# Exercise: comparing formation energy, mean nearest-neighbour distance, density and maximum zone-centre phonon frequency without LO shift across crystals of four elements

The table below lists the formation energy, mean nearest-neighbour distance, density and maximum zone-centre phonon frequency without LO shift of 11 crystals of four elements, all calculated with SevenNet-0 in SevenNet 0.13.0.

| crystal | formation energy (eV/atom) | mean nearest-neighbour distance (Å) | density (g/cm³) | max. phonon at Γ, no LO shift (cm⁻¹) |
|---|---|---|---|---|
| K5AuSeC (R3m) | −0.1041 | 2.83 | 2.408 | 507.50 |
| Mg4SiGeO8 (P3m1) | −2.5513 | 1.82 | 3.487 | 922.46 |
| Sc2Al2GaSb5 (Imm2) | −0.2795 | 2.71 | 4.236 | 278.78 |
| K2CuPbI6 (Fm-3m) | −0.8944 | 3.12 | 4.311 | 115.38 |
| Sc2GaInO6 (P-6m2) | −2.5782 | 2.06 | 4.963 | 678.21 |
| MgZn2CdTe4 (Cm) | −0.5879 | 2.72 | 4.988 | 254.90 |
| Zr2TiSn3O9 (Amm2) | −2.3784 | 2.02 | 5.591 | 718.92 |
| Ba2Sn3PbO9 (P4/mmm) | −1.9496 | 2.25 | 7.508 | 682.45 |
| HfSn2Pb3O9 (Cmmm) | −1.8043 | 2.20 | 9.226 | 769.50 |
| TiTaNbCo9 (Amm2) | −0.2344 | 2.54 | 9.880 | 242.23 |
| FeCoPtRh (Pmmm) | −0.1226 | 2.62 | 13.004 | 188.34 |

- If we order the crystals by mean nearest-neighbour distance, the maximum zone-centre phonon frequency without LO shift mostly falls along the list.
- Check K5AuSeC and TiTaNbCo9 for yourself. K5AuSeC has the larger mean nearest-neighbour distance (2.83 Å, against 2.54 Å for TiTaNbCo9), yet its maximum zone-centre phonon frequency without LO shift (507.50 cm⁻¹) is higher than that of TiTaNbCo9 (242.23 cm⁻¹).
- Another exception is found when we compare MgZn2CdTe4 with FeCoPtRh. The mean nearest-neighbour distance of MgZn2CdTe4 is larger, 2.72 Å against 2.62 Å, but its maximum zone-centre phonon frequency without LO shift is higher: 254.90 cm⁻¹ for MgZn2CdTe4 and 188.34 cm⁻¹ for FeCoPtRh.
- If we separate the 5 crystals that contain oxygen from the rest, the mean maximum zone-centre phonon frequency without LO shift is 754.31 cm⁻¹ for the first group and 264.52 cm⁻¹ for the second.